**Crystals that contain sulfur: volume per atom, maximum atomic spin moment and density**

This table shows the volume per atom, maximum atomic spin moment and density of 14 crystals that contain sulfur. None of the values is measured: all were calculated in GPAW 26.7.0 with PBE+D3(BJ).

```
crystal,structure,volume per atom (Å³),max. spin moment of an atom (μB),density (g/cm³)
VReSe2S2,P-6m2,17.05,0.678,7.45
V2SeS3,P-6m2,17.10,0.741,4.48
PtReMo2S8,P3m1,17.31,0.198,6.63
Ti2ReWS8,P-6m2,17.65,0.369,5.66
VSeS,P6_3mc,17.86,0.736,5.02
VW3Se3S5,P3m1,18.08,0.720,7.65
TiV3Se4S4,P-6m2,18.35,0.823,4.86
TiReSe2S2,P3m1,18.94,0.367,6.67
FeSbS4,Cm,19.08,1.896,4.44
VSbS4,P6_3/mmc,19.35,1.003,4.30
NbReSe3S,P3m1,19.53,0.196,7.77
VSnSe2S2,P-6m2,19.82,0.884,5.47
VW3Te4S4,P3m1,20.22,0.627,8.49
ZrReTe2S2,P-6m2,22.15,0.308,7.46
```

Of all the crystals listed, FeSbS4 has the largest maximum atomic spin moment, at 1.896 μB. The smallest maximum atomic spin moment belongs to NbReSe3S, at 0.196 μB. There is a tendency in the table for the density to be lower where the maximum atomic spin moment is larger.

VW3Se3S5 and PtReMo2S8 are one example that goes against this tendency. VW3Se3S5 has the larger maximum atomic spin moment (0.720 μB against 0.198 μB), but its density is higher: 7.65 g/cm³ against 6.63 g/cm³. A further exception is VW3Te4S4 compared with ZrReTe2S2: its maximum atomic spin moment is larger (0.627 μB against 0.308 μB), yet its density is higher (8.49 g/cm³ against 7.46 g/cm³). Among the crystals, 6 contain rhenium. Their mean maximum atomic spin moment is 0.353 μB, against 0.929 μB for the other crystals.